# Progress table: mean nearest-neighbour distance and net spin moment per atom of crystals that contain nickel

I have now computed mean nearest-neighbour distance and net spin moment per atom for 11 crystals that contain nickel with vdW-DF-cx, running SIESTA, and the results are collected in the following table.

| crystal | structure | mean nearest-neighbour distance (Å) | net moment per atom (μB) |
|---|---|---|---|
| FeNi | CsCl type | 2.4419 | 1.7 |
| Fe2NiPt | Pmmm | 2.4957 | 1.6 |
| FeNi | R-3m | 2.4797 | 1.6 |
| FeCoNiPd | Pmmm | 2.5362 | 1.4 |
| CoNiPdPt | Pmmm | 2.6094 | 0.8 |
| NiCl2 | fluorite | 2.6058 | 0.7 |
| NiI2 | CdI2 type | 2.7344 | 0.6 |
| Ni3Pt | Cu3Au type | 2.5538 | 0.6 |
| K2NiF4 | I4/mmm | 2.1984 | 0.3 |
| La2NiO4 | I4/mmm | 2.1228 | 0.0 |
| Al3CoNiIr | P3m1 | 2.5009 | 0.0 |

I find the largest mean nearest-neighbour distance for NiI2, at 2.7344 Å, and the smallest mean nearest-neighbour distance for La2NiO4, at 2.1228 Å. Knowing the mean nearest-neighbour distance of a crystal here tells me little about its net spin moment per atom. I compared Fe2NiPt and Al3CoNiIr, whose mean nearest-neighbour distance is almost the same at 2.4957 Å and 2.5009 Å. Their net spin moment per atom, however, is clearly different, 1.6 μB for the first and 0.0 μB for the second.